# Results for crystals of four elements: minimum direct gap and effective hole mass

With GPAW, the minimum direct gap and effective hole mass were computed at the LDA level for 8 crystals of four elements, which are collected in the following table. The crystal structures used here had been relaxed beforehand with PBE+D3(BJ). No calculation is required for the mean atomic mass, which is fixed by the formula.

```
crystal    structure  mean atomic mass (u)  minimum direct gap (eV)  hole mass (mₑ)
ZrTiN2Cl2       P2/m                    40                     1.52            0.78
Sb2SeSI2      Pmc2_1                   101                     1.32            0.66
Mo2TeSeS2         Cm                    77                     1.21            0.85
W3MoSe4S4         Pm                    91                     1.15            0.79
KNbSb2O6        P4mm                    47                     1.14            5.64
Mo4TeSeS6         Pm                    65                     1.09            0.89
Mo4TeSe6S         Pm                    85                     0.98            1.08
AgSbP2Se6         C2                    77                     0.79            0.62
```

At the upper end of the range of minimum direct gap lies ZrTiN2Cl2 with 1.52 eV. At the lower end lies AgSbP2Se6 with 0.79 eV. Within this set of crystals, the effective hole mass cannot be inferred from the minimum direct gap, since no clear connection between the two is present. Although the minimum direct gap is almost equal for W3MoSe4S4 and KNbSb2O6, at 1.15 eV and 1.14 eV, the effective hole mass differs markedly: 0.79 mₑ for W3MoSe4S4 against 5.64 mₑ for KNbSb2O6.